For 11 point defects in crystals that contain silicon, the defect formation energy and maximum gap near the Fermi level were calculated with PBE using SIESTA, and the results are collected in the table below.

```
crystal        crystal structure                                               defect  defect formation energy (eV)  max. gap near the Fermi level (eV)
ZrSiO4                    I4_1/a                         Si vacancy, cell of 23 atoms                         12.95                                 3.3
Si3N4                     P6_3/m                         Si vacancy, cell of 27 atoms                         11.04                                 3.2
Si3Ge3N8                      C2           Si vacancy (site 1 of 2), cell of 27 atoms                          9.49                                 1.9
ZrHf2Si4SnO16               Immm            O vacancy (site 2 of 5), cell of 23 atoms                          5.75                                 1.3
LiSiNO                    Pca2_1                          N vacancy, cell of 31 atoms                          5.55                                 2.1
ZnSiO3                      Imm2            O vacancy (site 2 of 4), cell of 29 atoms                          4.78                                 1.9
Si2SnC3                     P3m1            C vacancy (site 4 of 6), cell of 35 atoms                          3.84                                 0.3
SiGe4SnN8                   C2/m  N vacancy (next to 3 Ge and 1 Sn), cell of 27 atoms                          1.68                                 0.4
Si2Ge                       C2/m                     H interstitial, cell of 37 atoms                          1.44                                 0.3
HfSiC2                       R3m                  Si-on-Hf antisite, cell of 28 atoms                          0.29                                 1.3
SiGeSnN4                  P2_1/m                  Ge-on-Sn antisite, cell of 28 atoms                         -1.05                                 1.5
```

Crystals with a higher defect formation energy tend, on the whole, to have a larger maximum gap near the Fermi level as well. An exception is the C vacancy in Si2SnC3 compared with the Ge-on-Sn antisite in SiGeSnN4: although the defect formation energy of the C vacancy in Si2SnC3 is higher (3.84 eV against -1.05 eV), its maximum gap near the Fermi level is smaller (0.3 eV against 1.5 eV).

Each defect is neutral, and the energies given correspond to exchange of atoms with the pure elements.